For this exercise, the minimum optical phonon frequency, elastic constant C33 and elastic constant C13 of 9 crystals of three elements were calculated with r2SCAN, using the unnamed code, and collected in the table below.

```json
[
  {"crystal": "Na4LiBr5", "structure": "I4/mmm", "min. optical phonon at Γ (cm⁻¹)": -75.65, "C33 (GPa)": 48.12, "C13 (GPa)": 11},
  {"crystal": "KInSe2", "structure": "R-3m", "min. optical phonon at Γ (cm⁻¹)": 91.61, "C33 (GPa)": 67.31, "C13 (GPa)": 23},
  {"crystal": "ZnHg4S5", "structure": "I-4m2", "min. optical phonon at Γ (cm⁻¹)": 13.70, "C33 (GPa)": 77.90, "C13 (GPa)": 56},
  {"crystal": "Cu2AuSn", "structure": "P3m1", "min. optical phonon at Γ (cm⁻¹)": 35.84, "C33 (GPa)": 122.87, "C13 (GPa)": 94},
  {"crystal": "SrCuN", "structure": "P6_3/mmc", "min. optical phonon at Γ (cm⁻¹)": 101.36, "C33 (GPa)": 156.66, "C13 (GPa)": 48},
  {"crystal": "TiMoC", "structure": "I4_1md", "min. optical phonon at Γ (cm⁻¹)": 174.82, "C33 (GPa)": 277.09, "C13 (GPa)": 112},
  {"crystal": "TiAl6W", "structure": "P4/mmm", "min. optical phonon at Γ (cm⁻¹)": 137.75, "C33 (GPa)": 288.75, "C13 (GPa)": 57},
  {"crystal": "ZrTiC2", "structure": "I4_1/amd", "min. optical phonon at Γ (cm⁻¹)": 208.94, "C33 (GPa)": 491.68, "C13 (GPa)": 121},
  {"crystal": "Nb3CN2", "structure": "I4/mmm", "min. optical phonon at Γ (cm⁻¹)": 127.33, "C33 (GPa)": 580.34, "C13 (GPa)": 109}
]
```

At one end of the range stood ZrTiC2, with a minimum optical phonon frequency of 208.94 cm⁻¹, the highest minimum optical phonon frequency in the table. At the other end stood Na4LiBr5, with −75.65 cm⁻¹. The table showed a tendency for the minimum optical phonon frequency to be higher in crystals whose elastic constant C33 was higher. For Nb3CN2 compared with TiMoC, the tendency was reversed. The elastic constant C33 was 580.34 GPa against 277.09 GPa, while the minimum optical phonon frequency was 127.33 cm⁻¹ against 174.82 cm⁻¹, so Nb3CN2 had the higher elastic constant C33 and still the lower minimum optical phonon frequency.

The negative entries in the table were imaginary frequencies written as negative numbers. They showed that the structure was not stable in this form.